**Mean nearest-neighbour distance and basal-plane Drude plasma energy for a set of crystals that contain germanium**

Listed here are mean nearest-neighbour distance and basal-plane Drude plasma energy for 14 crystals that contain germanium. They were obtained from calculations with GPAW at the PBEsol level.

| crystal | mean nearest-neighbour distance (Å) | basal-plane Drude plasma energy (eV) |
|---|---|---|
| LaFeGe3 (I4mm) | 2.457 | 2.68 |
| VRuGe (P-6m2) | 2.522 | 4.65 |
| MgRhGe3 (I4mm) | 2.560 | 6.15 |
| LaRhGe3 (I4mm) | 2.571 | 3.90 |
| CdRhGe3 (I4mm) | 2.577 | 6.24 |
| SrRhGe3 (I4mm) | 2.597 | 3.91 |
| InAuPdGe (P3m1) | 2.633 | 7.24 |
| SrPdGe3 (I4mm) | 2.651 | 5.61 |
| TiMoGe2 (P4mm) | 2.660 | 5.83 |
| LaAl2Ge2 (P-3m1) | 2.669 | 5.17 |
| IrRuGePb (P4mm) | 2.669 | 4.73 |
| SrAl2Ge2 (P-3m1) | 2.679 | 2.01 |
| TiMoGe4 (P4/mmm) | 2.706 | 4.72 |
| LaMg2Ge2 (P-3m1) | 2.802 | 4.26 |

At the upper end of the basal-plane Drude plasma energy range is InAuPdGe with 7.24 eV. At the lower end is SrAl2Ge2 with 2.01 eV. The basal-plane Drude plasma energy and the mean nearest-neighbour distance show no consistent trend with respect to each other here.